# Data set: density and mean nearest-neighbour distance of crystals that contain germanium

We calculate the density and mean nearest-neighbour distance of 8 crystals that contain germanium with CHGNet 0.3.0, running the chgnet package, and collect the results in this table. The mean atomic mass column needs only the formula of each crystal, not a calculation.

| crystal | structure | density (g/cm³) | mean atomic mass (u) | mean nearest-neighbour distance (Å) |
|---|---|---|---|---|
| PdGe | Pnma | 8.9 | 89.53 | 2.5364 |
| EuPd2Ge2 | P4/nmm | 8.6 | 102.01 | 2.6918 |
| MnGe2 | I4/mcm | 7.6 | 66.73 | 2.5360 |
| TaAlGe2O6 | P4/mmm | 6.3 | 44.92 | 2.0191 |
| Ge2Sb2Te5 | Cm | 6.0 | 114.09 | 2.9691 |
| SiGe | P2_1/m | 3.8 | 50.36 | 2.3976 |
| Si4Ge | R3m | 2.9 | 36.99 | 2.3793 |
| Si7Ge | I-42m | 2.7 | 33.65 | 2.3754 |

Crystals with a larger mean nearest-neighbour distance mostly have a higher mean atomic mass as well. Compare Si4Ge with TaAlGe2O6: Si4Ge has a larger mean nearest-neighbour distance (2.3793 Å against 2.0191 Å), and still its mean atomic mass is lower (36.99 u against 44.92 u). At 2.9691 Å, the mean nearest-neighbour distance of Ge2Sb2Te5 is the largest in the table. TaAlGe2O6 sits at the other end with 2.0191 Å.